# Mean nearest-neighbour distance, work function, surface energy and band gap, films with (11-20) faces

Calculated mean nearest-neighbour distance, work function, surface energy and band gap of 10 films with (11-20) faces. Method PBE, program Quantum ESPRESSO.

```
crystal,crystal structure,film,mean nearest-neighbour distance (Å),work function (eV),surface energy (J/m²),band gap (eV)
Ti2CN(11-20),R-3m,4.5 Å,2.0880,3.870,3.29,0.0
ZrRuN2(11-20),R-3m,5.0 Å,2.1390,4.038,2.82,0.0
ZrTaCN(11-20),R3m,6.4 Å,2.1113,3.479,2.81,0.0
ZrTiN2(11-20),R-3m,4.7 Å,2.1207,3.072,2.65,0.0
Nb2AlC(11-20),P6_3/mmc,7.8 Å,2.2940,3.561,2.60,0.0
CoNiRu(11-20),P3m1,6.5 Å,2.4245,4.486,2.36,0.0
NaNbO2(11-20),P6_3/mmc,6.0 Å,2.0883,2.640,1.69,0.0
In4AuIr(11-20),R-3m,9.2 Å,2.7414,4.253,0.74,0.0
LuSi2(11-20),P6/mmm,10.2 Å,2.5434,3.860,0.57,0.0
Bi(11-20),R-3m,11.5 Å,3.0070,4.231,0.35,0.0
```

Where surface energy is higher, mean nearest-neighbour distance is mostly smaller. An exception is ZrRuN2(11-20): its surface energy is higher than that of NaNbO2(11-20) (2.82 J/m² against 1.69 J/m²), yet its mean nearest-neighbour distance is larger (2.1390 Å against 2.0883 Å).